Basal-plane phonon-limited resistivity at 300 K and c-axis Drude plasma energy for crystals of space group P-6m2 that contain nitrogen

The table below lists the basal-plane phonon-limited resistivity at 300 K and c-axis Drude plasma energy of 10 crystals of space group P-6m2 that contain nitrogen, calculated at the r2SCAN level with the unnamed code. The mean atomic mass is derived from the formula, not from the calculations.

```
crystal  basal-plane phonon-limited resistivity at 300 K (μΩ cm)  c-axis Drude plasma energy (eV)  mean atomic mass (u)
VMoN2                                                       11.7                            1.241                  43.7
ZrMoN2                                                      64.2                            2.289                  53.8
TiMoN2                                                      83.3                            2.902                  43.0
TaVN2                                                       28.4                            3.000                  65.0
NbVN2                                                       22.5                            3.064                  43.0
TiW2N3                                                      35.9                            3.146                  76.3
ZrNbN2                                                      46.9                            5.305                  53.0
ZrTiN2                                                      31.0                            5.857                  41.8
Ti2CN                                                       39.6                            5.876                  30.4
ZrHfN2                                                      37.6                            6.974                  74.4
```

Comparing basal-plane phonon-limited resistivity at 300 K with c-axis Drude plasma energy across the table shows no obvious pattern.